Crystals that contain zinc: band gap and bulk modulus

We calculated the band gap and bulk modulus of 6 crystals that contain zinc with PBEsol, using the unnamed code. The values are collected below.

| crystal | structure | band gap (eV) | bulk modulus (GPa) |
|---|---|---|---|
| ZnGa2Ni | P-3m1 | 0.000 | 77.8 |
| NaScZn4As4 | P2/m | 0.000 | 66.0 |
| Zn2Ge | cubic Laves | 0.000 | 81.1 |
| BaZnSO | Cmcm | 2.142 | 68.2 |
| MgZnGe2O6 | R3 | 2.963 | 177.3 |
| Mg3ZnO4 | Pmmm | 2.919 | 164.5 |

There is a general tendency for the band gap to be larger in crystals where the bulk modulus is higher. Zn2Ge goes against this tendency. Its bulk modulus is higher than that of BaZnSO (81.1 GPa against 68.2 GPa), yet its band gap is smaller (0.000 eV against 2.142 eV).

Among the 3 crystals that contain oxygen, the bulk modulus averages 136.7 GPa. The other crystals average 75.0 GPa. MgZnGe2O6 has the highest bulk modulus, at 177.3 GPa. NaScZn4As4 has the lowest, at 66.0 GPa.

Band gaps from PBEsol typically underestimate the measured ones.